## Calculated effective electron mass and density of crystals of space group R-3m

For 17 crystals of space group R-3m we calculated the effective electron mass and density with PBEsol, using Quantum ESPRESSO. The results are collected in the table below.

| crystal | electron mass (mₑ) | density (g/cm³) |
|---|---|---|
| Ba2IN | 0.52 | 5.62 |
| ScInCu2O4 | 0.50 | 5.60 |
| GaInCu2O4 | 0.48 | 6.40 |
| Li2TaCo3O8 | 1.82 | 6.25 |
| Li5BrCl4 | 0.45 | 2.51 |
| Pb5Te2S3 | 0.12 | 8.09 |
| K4CdSb2 | 0.22 | 2.83 |
| RbTaN2 | 0.43 | 8.58 |
| Mg6As3P | 0.10 | 2.91 |
| Zn2Ga3InO8 | 0.22 | 6.32 |
| YScAl2N4 | 0.33 | 4.81 |
| GaAuS2 | 0.25 | 6.93 |
| Na3AgO2 | 0.77 | 2.94 |
| Mg3ZnSn2O8 | 0.24 | 5.25 |
| MgGeO2 | 0.51 | 4.75 |
| Y2In3N5 | 0.16 | 7.46 |
| Zn2Al3InO8 | 0.30 | 5.26 |

Of the crystals considered, RbTaN2 has the highest density, at 8.58 g/cm³, whereas Li5BrCl4, at 2.51 g/cm³, has the lowest. The effective electron mass gives no useful indication of the density for the crystals listed here.